The table lists the distance to the site's neighbours and change in volume per atom of 10 bismuth-doped crystals, calculated with PBE in the unnamed code.

| crystal | crystal structure | defect | mean distance to neighbours (Å) | change in volume (%) |
|---|---|---|---|---|
| SnTe | rock salt | Bi-doped, cell of 32 atoms | 3.22 | 0.360 |
| Sn4PbTe4Se | Fmm2 | Bi-doped, cell of 30 atoms | 3.19 | -0.567 |
| SnPb3TeSe3 | Cm | Bi-doped, cell of 32 atoms | 3.18 | 0.657 |
| Mg4Te3S | P3m1 | Bi-doped, cell of 32 atoms | 2.87 | 0.502 |
| Cu3AuSn4 | P2/m | Bi-doped, cell of 32 atoms | 2.87 | 1.047 |
| Rb2MnS2 | Ibam | Bi-doped, cell of 30 atoms | 2.85 | 4.020 |
| Si3Ge3Sn2 | Cm | Bi-doped, cell of 32 atoms | 2.76 | 1.346 |
| SiGe6 | C2/m | Bi-doped, cell of 28 atoms | 2.74 | 3.888 |
| SrSnB2O6 | R-3 | Bi-doped, cell of 40 atoms | 2.26 | 2.709 |
| HfSiN2O | P2_1 | Bi-doped, cell of 30 atoms | 2.20 | 4.934 |

The change in volume per atom is largest for Bi-doped HfSiN2O, at 4.934 %, and smallest for Bi-doped Sn4PbTe4Se, at -0.567 %. The change in volume per atom and the distance to the site's neighbours tend to move in opposite directions: a larger change in volume per atom usually comes with a smaller distance to the site's neighbours. Bi-doped Rb2MnS2 and Bi-doped SrSnB2O6 go against this tendency. Bi-doped Rb2MnS2 has the larger change in volume per atom (4.020 % against 2.709 %), yet its distance to the site's neighbours is larger: 2.85 Å against 2.26 Å. Averaged over the 4 crystals that contain tellurium, the change in volume per atom is 0.238 %. For the rest it is 2.991 %.